For 9 crystals of space group P2, the table gives the bulk modulus and minimum optical phonon frequency as calculated with PET-OMat-S. The calculations were run in UPET.

| crystal | bulk modulus (GPa) | min. optical phonon at Γ (cm⁻¹) |
|---|---|---|
| Na6WPbO8 | 60.9 | 48.7 |
| MgCdW2O8 | 124.5 | 93.4 |
| MgZnW2O8 | 136.1 | 105.8 |
| Co2WMoO8 | 142.4 | 109.9 |
| TiTaNbSi6 | 164.3 | 120.2 |
| Si4GeSn3 | 56.5 | 49.4 |
| TaNbVSi6 | 175.7 | 132.2 |
| HfTi2MoO8 | 175.6 | 112.8 |
| MgHgW2O8 | 115.9 | 78.7 |

Of all the crystals here, TaNbVSi6 has the highest bulk modulus (175.7 GPa), while Si4GeSn3 has the lowest (56.5 GPa). Looking down the columns, the crystals with the higher bulk modulus usually also have the higher minimum optical phonon frequency. This does not hold for Na6WPbO8 and Si4GeSn3. Although Na6WPbO8 has a higher bulk modulus, 60.9 GPa against 56.5 GPa, its minimum optical phonon frequency of 48.7 cm⁻¹ is lower than the 49.4 cm⁻¹ of Si4GeSn3.